Below you'll find density and mean nearest-neighbour distance for 9 crystals that contain antimony. These are calculated values (PET-OMat-S, run in UPET). The mean atomic mass column comes straight from the formula, not from the calculations.

```
crystal        structure  mean atomic mass (u)  density (g/cm³)  mean nearest-neighbour distance (Å)
In5Bi2Sb3            R3m                135.73              5.9                               2.8967
AgSb              P4/mmm                114.81              8.3                               3.1776
ScGe2SbTe5            Cm                105.55              5.6                               2.8163
Al2In2BiSbAs2       Pmm2                 95.52              5.2                               2.6331
Sr3SbAs            Pm-3m                 91.91              3.8                               3.1675
Ni3Sb               Pmmn                 74.46              9.6                               2.5812
AlBSbAs               Pc                 58.62              4.6                               2.2717
AlGa2SbN2           P3m1                 52.70              4.9                               2.0894
Na3SbO4            P-43n                 31.84              3.4                               2.0883
```

- Broadly, the crystals with a larger mean nearest-neighbour distance are the ones with a higher mean atomic mass, though there are exceptions.
- Sr3SbAs doesn't fit that tendency. Its mean nearest-neighbour distance is larger than that of ScGe2SbTe5 (3.1675 Å against 2.8163 Å), yet its mean atomic mass is lower (91.91 u against 105.55 u).
- At the top end for mean nearest-neighbour distance is AgSb with 3.1776 Å. At the bottom is Na3SbO4 with 2.0883 Å.

Calculations of this kind can't show whether all of these crystals can be made. A few of them exist only on paper so far.